### Gold-doped crystals: calculated substitution energy and distance to the site's neighbours

For 15 gold-doped crystals, the substitution energy and distance to the site's neighbours were calculated with PBE in GPAW. The values are collected in the following table.

<table>
<tr><th>crystal</th><th>crystal structure</th><th>defect</th><th>substitution energy (eV)</th><th>mean distance to neighbours (Å)</th></tr>
<tr><td>ZnCd3Se4</td><td>P-43m</td><td>Au-doped, cell of 32 atoms</td><td>2.145</td><td>2.6157</td></tr>
<tr><td>LiPd2Sn</td><td>Heusler</td><td>Au-doped, cell of 32 atoms</td><td>0.604</td><td>2.7791</td></tr>
<tr><td>ZrCd2</td><td>cubic Laves</td><td>Au-doped, cell of 24 atoms</td><td>-0.473</td><td>2.8126</td></tr>
<tr><td>SrZn2Sb2</td><td>P-3m1</td><td>Au-doped, cell of 30 atoms</td><td>0.141</td><td>2.8857</td></tr>
<tr><td>ZrCdCu2</td><td>Heusler</td><td>Au-doped, cell of 32 atoms</td><td>-0.492</td><td>2.8446</td></tr>
<tr><td>PbF2</td><td>Pnma</td><td>Au-doped, cell of 24 atoms</td><td>5.070</td><td>2.5547</td></tr>
<tr><td>Al2NiCu2Ag</td><td>P4mm</td><td>Au-doped, cell of 24 atoms</td><td>0.398</td><td>2.6740</td></tr>
<tr><td>MgAlAg2</td><td>Heusler</td><td>Au-doped, cell of 32 atoms</td><td>-0.697</td><td>2.7974</td></tr>
<tr><td>ZnBeSe2</td><td>I-42d</td><td>Au-doped, cell of 32 atoms</td><td>2.182</td><td>2.5913</td></tr>
<tr><td>InAg</td><td>WC type</td><td>Au-doped, cell of 36 atoms</td><td>-0.247</td><td>3.1344</td></tr>
<tr><td>ZnSe</td><td>zinc blende</td><td>Au-doped, cell of 32 atoms</td><td>2.201</td><td>2.5894</td></tr>
<tr><td>ZnTe</td><td>zinc blende</td><td>Au-doped, cell of 32 atoms</td><td>1.259</td><td>2.7280</td></tr>
<tr><td>ZnS</td><td>P6_3mc</td><td>Au-doped, cell of 32 atoms</td><td>2.642</td><td>2.4740</td></tr>
<tr><td>Li2AgSn</td><td>F-43m</td><td>Au-doped, cell of 32 atoms</td><td>-0.627</td><td>2.8337</td></tr>
<tr><td>Cu</td><td>fcc</td><td>Au-doped, cell of 27 atoms</td><td>-0.016</td><td>2.6413</td></tr>
</table>

- The distance to the site's neighbours ranges from 2.4740 Å for Au-doped ZnS to 3.1344 Å for Au-doped InAg.
- In general, a larger distance to the site's neighbours goes with a lower substitution energy, although the trend is not strict.
- Au-doped SrZn2Sb2 and Au-doped MgAlAg2 run against this tendency. Au-doped SrZn2Sb2 has the larger distance to the site's neighbours of the two (2.8857 Å and 2.7974 Å), while its substitution energy is higher (0.141 eV and -0.697 eV).
- The 4 crystals that contain silver have a mean distance to the site's neighbours of 2.8599 Å, while the others average 2.6833 Å.

Defect energies here refer to neutral defects and to atoms exchanged with the pure elements.